For this exercise we take 11 crystals that contain tin and tabulate their minimum direct gaps, values that were calculated with PBEsol using GPAW 26.7.0. The crystal structures used here had been relaxed beforehand with another method, r2SCAN. The mean atomic mass is fixed by the formula, so it is not among the calculated results.

```
crystal     structure  mean atomic mass (u)  minimum direct gap (eV)
Si7Sn            Amm2                 39.41                      0.3
Cd2Sn3O8         C2/m                 54.53                      1.2
Be2SiSnP4         I-4                 36.09                      1.2
SnS2            Fd-3m                 60.94                      1.3
K2SnBiAsS6         P3                 61.20                      1.4
SnO2         I4_1/amd                 50.24                      1.7
HfSnO4          P-4m2                 60.20                      2.0
LaTiAlSnO6      F-43m                 42.85                      2.1
KSn2Br5        I4/mcm                 84.50                      2.4
ZrSnPb2O6        Pmm2                 72.03                      2.7
Hf3SnO8         P-43m                 65.18                      4.0
```

The minimum direct gap is largest for Hf3SnO8, at 4.0 eV, and smallest for Si7Sn, at 0.3 eV. As a rule, though not without exceptions, a higher mean atomic mass goes together with a larger minimum direct gap in this table.

SnS2 and LaTiAlSnO6 go against this tendency. SnS2 has the higher mean atomic mass (60.94 u against 42.85 u), yet its minimum direct gap is smaller: 1.3 eV against 2.1 eV. The 6 crystals that contain oxygen have a mean minimum direct gap of 2.3 eV, while the others average 1.3 eV.